### Films that contain tantalum: density of states near the Fermi level and mean nearest-neighbour distance

The 7 films that contain tantalum in the table come with their density of states near the Fermi level and mean nearest-neighbour distance. These are PBEsol results from the unnamed code.

```
crystal          crystal structure                    film  DOS within 0.2 eV of the Fermi level (states/eV per atom)  mean nearest-neighbour distance (Å)
TaSiC2(11-20)                 P3m1                   4.8 Å                                                      0.226                                1.903
ZrTa4C5(100)                  C2/m                   4.6 Å                                                      0.583                                2.042
Ta2Mo2AsP3(010)                 Cm                   8.3 Å                                                      0.599                                2.441
Ta10CuRuW8(110)                  –  9 Å, Cu at the surface                                                      0.791                                2.685
Ta8W(100)                   I4/mmm                   9.8 Å                                                      0.909                                2.734
TaNbRu2(110)                P4/mmm                   4.3 Å                                                      0.988                                2.595
TaW(100)                      Cmmm                  11.2 Å                                                      1.095                                2.696
```

The mean nearest-neighbour distance ranges from 1.903 Å for TaSiC2(11-20) to 2.734 Å for Ta8W(100). A larger mean nearest-neighbour distance mostly goes with a higher density of states near the Fermi level here. The tendency does not hold for Ta10CuRuW8(110) compared with TaNbRu2(110). Ta10CuRuW8(110) has the larger mean nearest-neighbour distance, 2.685 Å against 2.595 Å. Its density of states near the Fermi level of 0.791 states/eV per atom is still lower than the 0.988 states/eV per atom of TaNbRu2(110).